**Computed maximum zone-centre phonon frequency without LO shift and longitudinal speed of sound for crystals of space group Cmmm**

Listed below are 12 crystals of space group Cmmm together with their maximum zone-centre phonon frequency without LO shift and longitudinal speed of sound. These quantities were computed at the PET-MAD-S 1.6 level, and UPET 0.3.1 was used for all calculations.

```
crystal,"max. phonon at Γ, no LO shift (cm⁻¹)",longitudinal speed of sound (km/s)
TaW,165.16,3.980
CuAsF4,400.67,4.536
ZrTaSi2,359.48,4.761
TaWMo4,232.06,4.954
NbMo3,222.79,5.334
ZrHf3N4,526.48,5.740
ThVB4,916.15,6.874
Ti2NbVN4,595.53,8.328
TiSO4,664.39,8.426
TiGeO4,810.06,8.855
Si4CN3,642.11,9.715
SiGeO4,888.46,9.752
```

Crystals with a higher longitudinal speed of sound tend to have a higher maximum zone-centre phonon frequency without LO shift as well. Contrary to this tendency, Si4CN3 has a higher longitudinal speed of sound than ThVB4 (9.715 km/s against 6.874 km/s), while its maximum zone-centre phonon frequency without LO shift is lower (642.11 cm⁻¹ against 916.15 cm⁻¹).